Calculated with r2SCAN in GPAW, the band gaps of 8 crystals of three elements are collected in the table below. From the formula alone follows the mean atomic mass, which is therefore not a calculated quantity.

| crystal | band gap (eV) | mean atomic mass (u) |
|---|---|---|
| Ga3InSb4 (P-4m2) | 0.214 | 101.4 |
| Cd3SeS2 (R3) | 1.345 | 80.1 |
| Ge2TeS (P4/mmm) | 0.000 | 76.2 |
| TiNbCo4 (R-3m) | 0.000 | 62.8 |
| Sc3InB (Pm-3m) | 0.000 | 52.1 |
| RbK2Cl3 (Immm) | 5.709 | 45.0 |
| NbCuO3 (R-3) | 1.301 | 40.9 |
| Sc3AlN4 (P2_1/m) | 0.680 | 27.2 |

No clear link between the mean atomic mass and the band gap appears among these crystals.